Computed values of band gaps for crystals that contain germanium

For 10 crystals that contain germanium, the band gaps were calculated with PBE+D3(BJ) in the unnamed code, and the results are collected in the following table. The mean atomic mass is included for comparison. It is obtained from the formula rather than from the calculations.

| crystal | band gap (eV) | mean atomic mass (u) |
|---|---|---|
| GeS2 (I-42d) | 2.26 | 46 |
| Ge3N4 (P6_3/m) | 2.01 | 39 |
| GeS (GeS type) | 1.24 | 52 |
| GeSe (GeS type) | 0.73 | 76 |
| GeSe (rock salt) | 0.19 | 76 |
| GeSb2Te4 (R-3m) | 0.10 | 118 |
| Ge2Sb2Te5 (Cm) | 0.03 | 114 |
| MgGe4 (P4/mmm) | 0.00 | 63 |
| PtGe (Pnma) | 0.00 | 134 |
| GeSb2Te4 (I-4m2) | 0.00 | 118 |

In general, a higher mean atomic mass is accompanied by a smaller band gap, although the relation is not strict. The tendency does not hold for GeSb2Te4 (R-3m) and MgGe4. Here GeSb2Te4 (R-3m) has the higher mean atomic mass (118 u, against 63 u for MgGe4), but its band gap, 0.10 eV, is larger than the 0.00 eV found for MgGe4. A mean band gap of 0.04 eV is obtained for the 3 crystals that contain tellurium, as compared with 0.92 eV for the others.

Compared with measurement, band gaps from PBE+D3(BJ) are usually too small.